We calculated substitution energy and gap between filled and empty levels for 14 phosphorus-doped crystals that contain oxygen. The method was PBEsol, and the program was VASP 6.6.1.

```
crystal,crystal structure,defect,substitution energy (eV),gap between filled and empty levels (eV)
KLaTi2O6,Pmm2,"P-doped, cell of 40 atoms",8.07,0.464
Y2TaNbO8,C2,"P-doped, cell of 24 atoms",7.50,0.239
Ba3HfTi2O9,Cmm2,"P-doped, cell of 30 atoms",8.11,0.119
MgV2O6,C2/m,"P-doped, cell of 54 atoms",5.28,0.043
Sr3SnO,Pm-3m,"P-doped, cell of 35 atoms",0.43,0.000
MgZnO2,C2/m,"P-doped, cell of 32 atoms",7.01,0.000
Ca3GeO,Pm-3m,"P-doped, cell of 40 atoms",6.11,0.000
GeO2,P4_2/mnm,"P-doped, cell of 24 atoms",6.96,0.000
NaNO2,Imm2,"P-doped, cell of 32 atoms",3.78,0.000
RbTlO,P4/nmm,"P-doped, cell of 24 atoms",3.32,0.000
Cu2O,P4_2/nnm,"P-doped, +0.8% biaxial strain in the (001) plane, cell of 24 atoms",2.40,0.000
ZnCr2Se2O2,Cm,"P-doped, cell of 28 atoms",0.99,0.000
BaSr2Hf3O9,P4/mmm,"P-doped, cell of 30 atoms",7.34,0.000
Ca3PbO,Pm-3m,"P-doped, cell of 35 atoms",5.01,0.000
```

For the substitution energy, P-doped Sr3SnO marks the low end of the table and P-doped Ba3HfTi2O9 the high end. The gap between filled and empty levels and the substitution energy tend to rise together. P-doped MgV2O6 and P-doped BaSr2Hf3O9 go against the tendency. The gap between filled and empty levels is larger for P-doped MgV2O6, at 0.043 eV against 0.000 eV. Its substitution energy is still lower, at 5.28 eV against 7.34 eV. The defects are neutral. Their energies are for atoms exchanged with the pure elements.